Table of defect formation energy and density of states near the Fermi level for boron interstitials

The table below gives defect formation energy and density of states near the Fermi level for 13 boron interstitials, all calculated with PBE using CP2K 2026.2.

```
crystal,crystal structure,defect,defect formation energy (eV),DOS within 0.4 eV of the Fermi level (states/eV per atom)
Nb,bcc,"B interstitial, cell of 33 atoms",0.001,1.18
TiAu,P4/nmm,"B interstitial, cell of 33 atoms",1.119,0.61
CaLiMg2,P4/mmm,"B interstitial, cell of 33 atoms",1.292,0.56
KIr4O8,I4/m,"B interstitial, cell of 27 atoms",0.216,0.46
TiSi,Pnma,"B interstitial, cell of 33 atoms",1.355,0.44
WMoN2,P3m1,"B interstitial, cell of 33 atoms",4.407,0.40
Hf4Al2CN,P-3m1,"B interstitial, cell of 33 atoms",0.421,0.34
In3Ni2,P-3m1,"B interstitial, cell of 31 atoms",2.606,0.33
TaSi2,Fddd,"B interstitial, cell of 37 atoms",2.466,0.32
PdPtSi2,Pmc2_1,"B interstitial, cell of 33 atoms",2.644,0.29
ZnAu,CsCl type,"B interstitial, cell of 33 atoms",2.504,0.24
Hf5CN4,R-3m,"B interstitial, cell of 31 atoms",3.769,0.24
TaNbN2,P-3m1,"B interstitial, +1.2% biaxial strain in the (0001) plane, cell of 33 atoms",3.547,0.23
```

The highest density of states near the Fermi level in the table belongs to the B interstitial in Nb (1.18 states/eV per atom), the lowest to the B interstitial in TaNbN2 (0.23 states/eV per atom). On the whole, defect formation energy falls as density of states near the Fermi level rises in this table, with some exceptions. One case against the trend: for the B interstitial in WMoN2 the density of states near the Fermi level is 0.40 states/eV per atom and the defect formation energy is 4.407 eV, for the B interstitial in ZnAu the density of states near the Fermi level is 0.24 states/eV per atom and the defect formation energy is 2.504 eV. The higher density of states near the Fermi level here comes with the higher defect formation energy. All defects here are neutral. Their energies refer to exchanging atoms with the pure elements.